Log entry: volume per atom and density of crystals of space group P-6m2 that contain hydrogen

Table of volume per atom and density for 12 crystals of space group P-6m2 that contain hydrogen. The calculations were done in VASP with PBE. Mean atomic mass comes straight from the formula, not from the calculations.

```
crystal  mean atomic mass (u)  volume per atom (Å³)  density (g/cm³)
Tl3Ge2H                   127                 26.64             7.89
Sn3H                       89                 21.88             6.78
Zr2SbH                     76                 17.74             7.14
Sr3CuH2                    55                 29.99             3.03
Zr2H3                      37                 11.43             5.39
BaH4                       28                 15.30             3.07
KH2Cl3                     25                 23.77             1.72
SnH5                       21                  9.80             3.50
MgZrH4                     20                  9.25             3.58
Na2HF                      16                 13.52             2.03
Li3H2                       5                  9.92             0.77
MgH6                        4                  8.17             0.88
```

The volume per atom runs from 8.17 Å³ for MgH6 up to 29.99 Å³ for Sr3CuH2. Volume per atom and mean atomic mass tend to go up together here: where the volume per atom is larger, the mean atomic mass is mostly higher as well.

Sr3CuH2 and Sn3H don't fit this. The volume per atom of Sr3CuH2 is larger (29.99 Å³ vs. 21.88 Å³), but its mean atomic mass of 55 u is lower than the 89 u of Sn3H. KH2Cl3 and Zr2SbH are another exception: KH2Cl3 has the larger volume per atom (23.77 Å³ against 17.74 Å³), yet its mean atomic mass is lower than that of Zr2SbH (25 u against 76 u).

With PBE, volumes tend to be a little larger than measured, so densities end up a little too low.